In this table you will find 10 crystals of space group P-3m1. I computed their volume per atom and density with PBEsol, running GPAW 26.7.0. The column with the mean atomic mass needs no calculation, since the formula already fixes it. These calculations do not tell me whether all of these crystals can be made, and some of them exist only on paper.

| crystal | mean atomic mass (u) | volume per atom (Å³) | density (g/cm³) |
|---|---|---|---|
| Ni6Cu2PdSn3 | 78 | 13.08 | 10.0 |
| ZrTa2Si3 | 90 | 17.43 | 8.5 |
| ScInCu2O4 | 44 | 13.13 | 5.5 |
| Be2AlNi3 | 37 | 9.86 | 6.2 |
| HfW3Mo2N6 | 84 | 10.13 | 13.7 |
| LiCdB2 | 35 | 12.07 | 4.8 |
| InAg3 | 110 | 18.14 | 10.0 |
| HfWN2 | 98 | 10.72 | 15.1 |
| BaHfSb2O8 | 57 | 17.77 | 5.4 |
| TiAl2W3C2 | 85 | 13.12 | 10.7 |

Broadly, I see density and mean atomic mass rising and falling together here, in the sense that a higher density tends to come with a higher mean atomic mass. Compare HfW3Mo2N6 and InAg3. The density is 13.7 g/cm³ for HfW3Mo2N6 and 10.0 g/cm³ for InAg3, the mean atomic mass 84 u and 110 u. Here the crystal with the higher density has the lower mean atomic mass, contrary to the trend. The heavier atoms of InAg3 would suggest a higher density, but they occupy more room (18.14 Å³ per atom against 10.13 Å³ for HfW3Mo2N6). That is what makes InAg3 the less dense of the two.